For 13 films with (11-20) faces, the ionisation energy, surface energy and minimum direct gap were calculated with PBE in GPAW, and the table gathers the results.

```
crystal	crystal structure	film	ionisation energy (eV)	surface energy (J/m²)	minimum direct gap (eV)
KNaCl2(11-20)	R-3m	10.6 Å	5.94	0.3	4.297
CsNaCl2(11-20)	R-3m	8.9 Å	5.87	0.1	4.444
HgCdTe2(11-20)	P3m1	7.0 Å	5.34	0.1	1.385
Cd2AsBr(11-20)	P3m1	6.7 Å	5.28	0.2	1.107
In3As2P(11-20)	P3m1	4.3 Å	5.20	0.4	1.634
InBSbP(11-20)	P3m1	3.9 Å	5.14	0.4	0.963
AlInSbP(11-20)	P3m1	8.6 Å	5.13	0.5	1.215
LiCuCl2(11-20)	P3m1	3.9 Å	5.13	0.1	2.502
AlInSbAs(11-20)	R3m	8.7 Å	4.90	0.3	1.031
GaInSb2(11-20)	P3m1	9.1 Å	4.77	0.3	0.990
KIn2AgSe2(11-20)	P-3m1	8.1 Å	3.92	0.1	0.607
K4ZnP2(11-20)	R-3m	8.5 Å	2.78	0.3	0.280
Ca2NF(11-20)	R-3m	3.5 Å	2.57	0.9	0.716
```

In most rows, ionisation energy and minimum direct gap move together: a higher ionisation energy usually comes with a larger minimum direct gap. One pair that goes against it is Cd2AsBr(11-20) and LiCuCl2(11-20). Although Cd2AsBr(11-20) has the higher ionisation energy, 5.28 eV compared with 5.13 eV, its minimum direct gap of 1.107 eV is smaller than the 2.502 eV of LiCuCl2(11-20). No other crystal in the table reaches the ionisation energy of KNaCl2(11-20), 5.94 eV, and none falls below that of Ca2NF(11-20), 2.57 eV. A mean ionisation energy of 5.65 eV for the 3 crystals that contain chlorine stands against 4.50 eV for all the others.